# Calculated layer spacing, band gap and mean nearest-neighbour distance for sheets that contain indium

Below are layer spacing, band gap and mean nearest-neighbour distance of 9 sheets that contain indium. All values were calculated in the unnamed code with r2SCAN+rVV10.

| crystal | form | layer spacing (Å) | band gap (eV) | mean nearest-neighbour distance (Å) |
|---|---|---|---|---|
| ScInTe3 | 2 layers | 10.92 | 0.817 | 2.81 |
| InTe | 2 layers | 8.96 | 1.336 | 2.81 |
| InSe | turned 180°, Se over In | 8.48 | 1.521 | 2.64 |
| In6Se5S | 2 layers | 8.38 | 1.529 | 2.61 |
| In2SeS | 2 layers | 8.34 | 1.661 | 2.55 |
| GaIn3Se3S | 2 layers | 8.27 | 1.580 | 2.52 |
| In2Se3 | 2 layers | 7.09 | 1.235 | 2.62 |
| ScNb2InSe4S4 | 2 layers | 5.99 | 0.000 | 2.50 |
| GaInSe2 | 4 layers | 4.90 | 1.373 | 2.51 |

Layer spacing and mean nearest-neighbour distance tend to rise together. The trend does not hold for In2SeS and In2Se3. In2SeS has the larger layer spacing, 8.34 Å against 7.09 Å, but its mean nearest-neighbour distance is smaller, 2.55 Å against 2.62 Å.